### Table of work function and density of states near the Fermi level for films that contain molybdenum

Using the unnamed code with r2SCAN+SOC, the work function and density of states near the Fermi level were computed for 8 films that contain molybdenum. The table below summarises the results.

| crystal | crystal structure | film | work function (eV) | DOS within 0.2 eV of the Fermi level (states/eV per atom) |
|---|---|---|---|---|
| MoP(11-20) | WC type | 8.1 Å | 4.57 | 0.846 |
| Ti2ReMoSi2(10-10) | – | 8 Å, Mo at the surface | 4.46 | 0.841 |
| Ta3WMo2(101) | P4/mmm | 9.1 Å | 3.82 | 0.798 |
| TiMo(010) | Cmmm | 11.7 Å | 4.68 | 1.109 |
| TiMo8(100) | I4/mmm | 9.4 Å | 4.10 | 0.751 |
| W3Mo(010) | Cmmm | 4.5 Å | 4.61 | 0.863 |
| V6Mo(11-20) | R-3 | 11.1 Å | 4.15 | 1.435 |
| TaMoN(110) | P4/nmm | 10.8 Å | 3.78 | 0.351 |

On the whole, where the work function was larger, the density of states near the Fermi level was higher too. Compared with V6Mo(11-20), MoP(11-20) had a larger work function, 4.57 eV against 4.15 eV, and yet a lower density of states near the Fermi level, 0.846 states/eV per atom against 1.435 states/eV per atom, contrary to the tendency. The work function ranged from 3.78 eV for TaMoN(110) to 4.68 eV for TiMo(010).